Results for crystals of space group C2/m: density and mean nearest-neighbour distance

The table gives density and mean nearest-neighbour distance for 12 crystals of space group C2/m, calculated with PBEsol in CP2K. Mean atomic mass is taken from the formula rather than calculated.

```
crystal       mean atomic mass (u)  density (g/cm³)  mean nearest-neighbour distance (Å)
HfTi2TaO8                     48.6             7.19                                1.984
TaAs2                        110.3            10.19                                2.613
LaFe2Ir2As12                  90.2             8.40                                2.419
Sc2O3                         27.6             3.84                                2.027
Ti3Mo5                        77.9             8.36                                2.658
Co3PdPt2O6                    64.1            10.48                                1.915
GaInO3                        46.5             6.57                                1.985
KHgSe                        106.2             5.80                                2.937
KHgS                          90.6             5.44                                2.830
Ca2I3Br                       90.1             3.91                                3.007
NaTi2BiO6                     42.4             4.55                                1.940
KHgO                          85.2             5.67                                2.403
```

Ca2I3Br has the largest mean nearest-neighbour distance in the table, at 3.007 Å, and Co3PdPt2O6 the smallest, at 1.915 Å. A higher mean atomic mass tends to go with a larger mean nearest-neighbour distance, though not in every case. TaAs2 and Ca2I3Br are an exception. The mean atomic mass of TaAs2, 110.3 u, exceeds that of Ca2I3Br, 90.1 u, yet the mean nearest-neighbour distance of TaAs2 is smaller: 2.613 Å against 3.007 Å. Likewise for Co3PdPt2O6 and Sc2O3. The mean atomic mass of Co3PdPt2O6 is higher (64.1 u against 27.6 u), but its mean nearest-neighbour distance is smaller (1.915 Å against 2.027 Å). The mean atomic mass hardly differs between LaFe2Ir2As12 and Ca2I3Br, 90.2 u and 90.1 u. Their mean nearest-neighbour distance does: 2.419 Å and 3.007 Å.